Here we collect 7 point defects in crystals that contain silicon and list their maximum shift of a host atom and density of states near the Fermi level. All values were calculated with PBEsol, using Quantum ESPRESSO.

| crystal | crystal structure | defect | max. shift of a host atom (Å) | DOS within 0.4 eV of the Fermi level (states/eV per atom) |
|---|---|---|---|---|
| V2Co3Si4 | P-3m1 | Si interstitial, cell of 37 atoms | 2.3 | 0.5 |
| TiTaNb2Si4 | Pmm2 | Ti vacancy, cell of 31 atoms | 0.2 | 0.5 |
| Pd2Si | I4/mmm | Si-on-Pd antisite, +1.5% biaxial strain in the (001) plane, cell of 24 atoms | 0.1 | 0.5 |
| ZrHfMo2Si2 | Pmc2_1 | Hf vacancy, cell of 23 atoms | 0.1 | 0.4 |
| CoSi2 | fluorite | Si-on-Co antisite, cell of 24 atoms | 0.1 | 0.2 |
| CaLi4MgSi2 | R3m | Li vacancy (next to 4 Li, 3 Mg and 3 Si), cell of 31 atoms | 1.0 | 0.2 |
| Si4GeC3 | Pmm2 | Ge vacancy, cell of 31 atoms | 0.4 | 0.1 |

Sorting the table by density of states near the Fermi level does not put the maximum shift of a host atom in any recognisable order.